Table of density of states near the Fermi level and distance to the site's neighbours for hafnium-doped crystals

For 13 hafnium-doped crystals I ran HISS calculations in the unnamed plane-wave code to get the density of states near the Fermi level and distance to the site's neighbours. The values are in the table.

```json
[
  {"crystal": "YZrN2", "crystal structure": "R-3m", "defect": "Hf-doped, cell of 28 atoms", "DOS within 0.4 eV of the Fermi level (states/eV per atom)": 0.17, "mean distance to neighbours (Å)": 2.2608},
  {"crystal": "TiPt3", "crystal structure": "P6_3/mmc", "defect": "Hf-doped, cell of 32 atoms", "DOS within 0.4 eV of the Fermi level (states/eV per atom)": 0.20, "mean distance to neighbours (Å)": 2.7872},
  {"crystal": "Ti2AlC", "crystal structure": "P6_3/mmc", "defect": "Hf-doped, cell of 32 atoms", "DOS within 0.4 eV of the Fermi level (states/eV per atom)": 0.26, "mean distance to neighbours (Å)": 2.1982},
  {"crystal": "Nb2GaC", "crystal structure": "P6_3/mmc", "defect": "Hf-doped, cell of 32 atoms", "DOS within 0.4 eV of the Fermi level (states/eV per atom)": 0.30, "mean distance to neighbours (Å)": 2.2207},
  {"crystal": "AlNi", "crystal structure": "CsCl type", "defect": "Hf-doped, cell of 32 atoms", "DOS within 0.4 eV of the Fermi level (states/eV per atom)": 0.34, "mean distance to neighbours (Å)": 2.6997},
  {"crystal": "W2B", "crystal structure": "I4/mcm", "defect": "Hf-doped, cell of 24 atoms", "DOS within 0.4 eV of the Fermi level (states/eV per atom)": 0.36, "mean distance to neighbours (Å)": 2.7879},
  {"crystal": "TiCr2", "crystal structure": "cubic Laves", "defect": "Hf-doped, cell of 24 atoms", "DOS within 0.4 eV of the Fermi level (states/eV per atom)": 0.37, "mean distance to neighbours (Å)": 2.8657},
  {"crystal": "Ti5Si3", "crystal structure": "P6_3/mcm", "defect": "Hf-doped, cell of 48 atoms", "DOS within 0.4 eV of the Fermi level (states/eV per atom)": 0.38, "mean distance to neighbours (Å)": 2.6547},
  {"crystal": "Ti3Pd5", "crystal structure": "P4/mmm", "defect": "Hf-doped, cell of 32 atoms", "DOS within 0.4 eV of the Fermi level (states/eV per atom)": 0.41, "mean distance to neighbours (Å)": 2.9531},
  {"crystal": "Ti5Sn3", "crystal structure": "P6_3/mcm", "defect": "Hf-doped, cell of 32 atoms", "DOS within 0.4 eV of the Fermi level (states/eV per atom)": 0.45, "mean distance to neighbours (Å)": 3.2079},
  {"crystal": "Ti3Au", "crystal structure": "Pm-3n", "defect": "Hf-doped, cell of 32 atoms", "DOS within 0.4 eV of the Fermi level (states/eV per atom)": 0.61, "mean distance to neighbours (Å)": 2.9855},
  {"crystal": "NbRu3", "crystal structure": "Cu3Au type", "defect": "Hf-doped, cell of 32 atoms", "DOS within 0.4 eV of the Fermi level (states/eV per atom)": 0.81, "mean distance to neighbours (Å)": 2.7609},
  {"crystal": "Sc9ZrIn2", "crystal structure": "P4/mmm", "defect": "Hf-doped, cell of 24 atoms", "DOS within 0.4 eV of the Fermi level (states/eV per atom)": 0.90, "mean distance to neighbours (Å)": 3.2188}
]
```

The distance to the site's neighbours of Hf-doped Sc9ZrIn2, 3.2188 Å, is the largest distance to the site's neighbours here, while that of Hf-doped Ti2AlC, 2.1982 Å, is the smallest distance to the site's neighbours. As a rough rule, a higher density of states near the Fermi level comes with a larger distance to the site's neighbours in these crystals. Compare Hf-doped Ti5Si3 and Hf-doped TiPt3. The density of states near the Fermi level of Hf-doped Ti5Si3 is higher (0.38 states/eV per atom against 0.20 states/eV per atom), and still its distance to the site's neighbours is smaller (2.6547 Å against 2.7872 Å).